# Values of minimum optical phonon frequency and c-axis product of resistivity and mean free path for crystals of space group P-6m2

Here you'll find 18 crystals of space group P-6m2. For each, the minimum optical phonon frequency and c-axis product of resistivity and mean free path were calculated with r2SCAN in the unnamed code.

```
crystal  min. optical phonon at Γ (cm⁻¹)  c-axis product of resistivity and mean free path (×10⁻¹⁶ Ω m²)
RuMoGe                            102.29                                                           16.17
W2SiGe                            148.04                                                           13.59
TiAl2Cu                           128.16                                                           61.63
TaMoN2                            155.90                                                            8.34
Mo2SiP                            203.72                                                           12.85
Mo2SiC                            190.07                                                           10.58
Nb2SiC                            155.38                                                           36.27
TiAl2Rh                           135.97                                                           16.08
WMoN2                             117.23                                                            4.87
TiWC2                             255.77                                                           15.04
Cu2AgSn                            80.59                                                            7.79
TaRuGe                            115.39                                                            6.19
W2SiC                             145.38                                                           10.64
NbRuN2                           -202.69                                                            6.10
W2MoC3                            150.92                                                           27.94
TiAl2Ag                            93.21                                                           40.64
AgAu2Sn                            71.65                                                            8.81
Mo2GeC                            182.15                                                           10.00
```

Among these, TiWC2 has the highest minimum optical phonon frequency (255.77 cm⁻¹) and NbRuN2 has the lowest minimum optical phonon frequency (-202.69 cm⁻¹). In this table, the minimum optical phonon frequency and the c-axis product of resistivity and mean free path don't seem to be related in any clear way. Although the minimum optical phonon frequency of TaMoN2 (155.90 cm⁻¹) is close to that of Nb2SiC (155.38 cm⁻¹), the c-axis product of resistivity and mean free path is quite different: 8.34 ×10⁻¹⁶ Ω m² for TaMoN2 and 36.27 ×10⁻¹⁶ Ω m² for Nb2SiC. The mean minimum optical phonon frequency is 5.00 cm⁻¹ across the 3 crystals that contain ruthenium, compared with 147.61 cm⁻¹ across the others. Where you see a negative value in the phonon table, read it as an imaginary frequency. Any such mode tells us this form of the structure is not stable.